Listed below are the ionisation energy, surface energy and minimum direct gap of 14 films that contain zirconium, as calculated with PBEsol using GPAW 26.7.0.

\begin{tabular}{lrrrrr}
\hline
crystal & crystal structure & film & ionisation energy (eV) & surface energy (J/m²) & minimum direct gap (eV) \\
\hline
ZrHfS4(010) & P2\_1/m & 7.5 Å & 5.60 & 0.85 & 1.239 \\
MgZr2O5(001) & Cmcm & 5.2 Å & 5.48 & 1.69 & 3.821 \\
CaSc2ZrO6(010) & P2\_1/c & 5.1 Å & 5.17 & 0.84 & 3.442 \\
Zr2HfS6(11-20) & P-3m1 & 7.0 Å & 5.58 & 0.36 & 0.928 \\
Zr4HfO10(100) & I4/m & 8.0 Å & 4.08 & 2.48 & 0.848 \\
ZrHgS3(11-20) & R-3c & 6.6 Å & 6.01 & 0.45 & 0.740 \\
SrZrO3(001) & Pnma & 8.6 Å & 5.84 & 1.25 & 3.567 \\
BaLa2ZrO6(001) & P2\_1/c & 12.0 Å & 4.23 & 0.63 & 2.703 \\
ZrSe2(100) & Pca2\_1 & 10.0 Å & 4.11 & 0.87 & 0.919 \\
ZrS2(001) & P2\_1/c & 9.3 Å & 5.37 & 0.92 & 1.190 \\
ZrCu2WO6(11-20) & R-3 & 10.4 Å & 5.68 & 0.89 & 0.971 \\
ZrTiO4(001) & P2/c & 10.2 Å & 6.16 & 1.12 & 2.320 \\
BaCaZr2O6(100) & Imm2 & 11.7 Å & 5.52 & 1.09 & 3.919 \\
ZrGeTe4(110) & Cmc2\_1 & 3.8 Å & 5.06 & 0.47 & 1.173 \\
\hline
\end{tabular}

Of the crystals listed, ZrTiO4(001) has the highest ionisation energy (6.16 eV) and Zr4HfO10(100) the lowest ionisation energy (4.08 eV). A systematic dependence of the minimum direct gap on the ionisation energy cannot be identified from these data. Comparable values of the ionisation energy are obtained for Zr2HfS6(11-20) and BaCaZr2O6(100) (5.58 eV and 5.52 eV). Their minimum direct gaps, however, are clearly different: 0.928 eV for Zr2HfS6(11-20) and 3.919 eV for BaCaZr2O6(100).